The table below lists the surface energy, electron affinity, mean nearest-neighbour distance and band gap of 11 films that contain sulfur, calculated with PBEsol in VASP.

```
crystal          crystal structure    film  surface energy (J/m²)  electron affinity (eV)  mean nearest-neighbour distance (Å)  band gap (eV)
Mg2Zn3S5(11-20)                R3m   3.9 Å                   0.45                     3.3                                 2.28            3.1
BiSI(010)                     Pnma   4.2 Å                   0.22                     4.2                                 2.73            2.3
MgCdTeS(11-20)                P3m1   8.6 Å                   0.27                     4.0                                 2.51            1.9
GaInTeS2(010)                 Imm2  15.0 Å                   0.40                     3.4                                 2.40            1.8
YCuSO(11-20)                   R3m  11.4 Å                   0.97                     2.5                                 2.16            1.5
GaInS3(10-10)                  R32   7.4 Å                   0.12                     4.8                                 2.35            1.4
Cd3Se2S(010)                Cmc2_1   7.4 Å                   0.32                     4.4                                 2.52            1.4
Zn5TeS4(100)                 I-4m2   5.9 Å                   0.48                     3.7                                 2.31            1.3
MgS2(11-20)                   R-3m   7.9 Å                   0.63                     4.1                                 2.23            1.2
Cd2SeS(010)                 Pmc2_1  14.6 Å                   0.32                     4.6                                 2.54            1.0
SnSeS(110)                    Imma   8.0 Å                   0.33                     5.1                                 2.56            0.7
```

In most cases, the crystals with the higher surface energy showed the smaller mean nearest-neighbour distance. An exception to this was found in SnSeS(110) compared with GaInS3(10-10): 0.33 J/m² against 0.12 J/m² for the surface energy, which is higher for SnSeS(110), but 2.56 Å against 2.35 Å for the mean nearest-neighbour distance, which is larger for SnSeS(110). BiSI(010) came out with the largest mean nearest-neighbour distance, 2.73 Å, while YCuSO(11-20) had the smallest mean nearest-neighbour distance, 2.16 Å.